**Volume per atom and maximum zone-centre phonon frequency without LO shift in a set of crystals of space group R3m that contain nitrogen**

The table below lists volume per atom and maximum zone-centre phonon frequency without LO shift for 6 crystals of space group R3m that contain nitrogen, all calculated with SevenNet-0 in SevenNet.

| crystal | volume per atom (Å³) | max. phonon at Γ, no LO shift (cm⁻¹) |
|---|---|---|
| ZnCuIN | 18.2 | 347.6 |
| Zr2SiN4 | 12.1 | 832.8 |
| In5SbP2N2 | 23.3 | 433.0 |
| Ga5SbP2N2 | 18.9 | 434.5 |
| TiMoCN | 10.0 | 517.7 |
| Al5SbP2N2 | 17.4 | 638.3 |

- The largest volume per atom in the table belongs to In5SbP2N2 at 23.3 Å³, and the smallest to TiMoCN at 10.0 Å³.
- Crystals with a higher maximum zone-centre phonon frequency without LO shift mostly have a smaller volume per atom, though not in every case.
- Compare Zr2SiN4 with TiMoCN: Zr2SiN4 has the higher maximum zone-centre phonon frequency without LO shift, 832.8 cm⁻¹ against 517.7 cm⁻¹, while its volume per atom of 12.1 Å³ is larger than the 10.0 Å³ of TiMoCN.
- If you take the 3 crystals that contain antimony, their volume per atom averages 19.9 Å³, while the rest come to 13.4 Å³.
- With only one element changing down its group, Al5SbP2N2 17.4 Å³, Ga5SbP2N2 18.9 Å³, In5SbP2N2 23.3 Å³, the volume per atom rises each time.